## The formation energy, minimum direct gap and effective electron mass of crystals of four elements from calculation

Using VASP 6.6.1 and PBEsol, we determined the formation energy, minimum direct gap and effective electron mass of 19 crystals of four elements. The table summarizes these results.

```
crystal             formation energy (eV/atom)  minimum direct gap (eV)  electron mass (mₑ)
Ba8Sb4H2O (I4/mmm)                     -1.1848                    0.501               0.161
ZnHgPb2S4 (Cm)                         -0.4148                    0.873               0.214
In2Au2S3O3 (C2)                        -0.5443                    0.883               0.571
MgZnSnO3 (P3m1)                        -1.7027                    1.077               0.317
Cs2Tl2BrCl5 (I4mm)                     -1.3368                    1.322               0.259
AlGaIn2P4 (I-4)                        -0.3422                    1.428               0.118
ZrTiGe2O6 (P4/mmm)                     -2.0888                    1.436               0.253
Al2Ga3InN6 (Pm)                        -0.7688                    1.447               0.181
CsLaSi2O6 (P4/mmm)                     -2.5202                    1.542               0.261
K6NbPSe8 (R3)                          -0.9524                    1.847               0.477
Sc2Al3InN6 (P-3m1)                     -1.2776                    1.901               0.453
CsNb2SbO7 (P4/mmm)                     -2.2510                    1.954               0.532
Sc2AlBiO6 (P-6m2)                      -2.6251                    2.043               0.674
CaMg2Hg3O6 (C2/m)                      -1.6542                    2.326               0.472
CaZr2PbO6 (Cmmm)                       -2.9569                    2.957               0.641
Zr2HfPb3O9 (P3m1)                      -2.6025                    2.982               0.348
ScInSi2O7 (C2)                         -2.8077                    3.587               0.521
ScTa2AlO8 (P2)                         -3.1378                    3.784               1.820
CsLuC2O6 (C2/c)                        -2.2079                    4.580               1.044
```

The highest formation energy in the table was found for AlGaIn2P4, at -0.3422 eV/atom, and the lowest for ScTa2AlO8, at -3.1378 eV/atom. Crystals with a larger minimum direct gap mostly showed a lower formation energy. The tendency did not hold for AlGaIn2P4 compared with Ba8Sb4H2O: with a larger minimum direct gap (1.428 eV against 0.501 eV), AlGaIn2P4 had a higher formation energy, -0.3422 eV/atom against -1.1848 eV/atom. The 13 crystals that contain oxygen had a mean formation energy of -2.1757 eV/atom, compared with -0.8488 eV/atom for the others. For AlGaIn2P4 and ZrTiGe2O6, the minimum direct gap was almost equal (1.428 eV against 1.436 eV), whereas the formation energy differed clearly (-0.3422 eV/atom against -2.0888 eV/atom).